Here we look at 13 crystals of two elements. For each one the table gives bulk modulus and maximum zone-centre phonon frequency without LO shift, calculated with PET-OMat-S using UPET.

```json
[
  {"crystal": "CoBi (NiAs type)", "bulk modulus (GPa)": 88.0, "max. phonon at Γ, no LO shift (cm⁻¹)": 197.45},
  {"crystal": "HfN (NiAs type)", "bulk modulus (GPa)": 238.8, "max. phonon at Γ, no LO shift (cm⁻¹)": 631.24},
  {"crystal": "Al7Ag (P-6m2)", "bulk modulus (GPa)": 76.7, "max. phonon at Γ, no LO shift (cm⁻¹)": 303.74},
  {"crystal": "Si11Sn (Cm)", "bulk modulus (GPa)": 80.2, "max. phonon at Γ, no LO shift (cm⁻¹)": 498.66},
  {"crystal": "TaC (rock salt)", "bulk modulus (GPa)": 323.1, "max. phonon at Γ, no LO shift (cm⁻¹)": 517.71},
  {"crystal": "Ag3W5 (C2/m)", "bulk modulus (GPa)": 205.0, "max. phonon at Γ, no LO shift (cm⁻¹)": 205.37},
  {"crystal": "Co6Pd (C2/m)", "bulk modulus (GPa)": 170.7, "max. phonon at Γ, no LO shift (cm⁻¹)": 239.73},
  {"crystal": "Ti3Sn (Cu3Au type)", "bulk modulus (GPa)": 94.8, "max. phonon at Γ, no LO shift (cm⁻¹)": 230.95},
  {"crystal": "Co6Ir (P-3m1)", "bulk modulus (GPa)": 182.2, "max. phonon at Γ, no LO shift (cm⁻¹)": 281.88},
  {"crystal": "CuPd3 (Pmmm)", "bulk modulus (GPa)": 155.5, "max. phonon at Γ, no LO shift (cm⁻¹)": 209.85},
  {"crystal": "NiAg3 (P4/mmm)", "bulk modulus (GPa)": 105.2, "max. phonon at Γ, no LO shift (cm⁻¹)": 204.49},
  {"crystal": "BiO2 (C2/c)", "bulk modulus (GPa)": 65.7, "max. phonon at Γ, no LO shift (cm⁻¹)": 623.81},
  {"crystal": "Ni3Pd2 (C2/m)", "bulk modulus (GPa)": 181.9, "max. phonon at Γ, no LO shift (cm⁻¹)": 248.15}
]
```

TaC has the highest bulk modulus in the table, 323.1 GPa. At the other end, BiO2 has the lowest bulk modulus, 65.7 GPa. The maximum zone-centre phonon frequency without LO shift and the bulk modulus show no clear relation in this table. HfN and BiO2 have nearly the same maximum zone-centre phonon frequency without LO shift, 631.24 cm⁻¹ and 623.81 cm⁻¹. Their values of bulk modulus, however, differ clearly: 238.8 GPa against 65.7 GPa.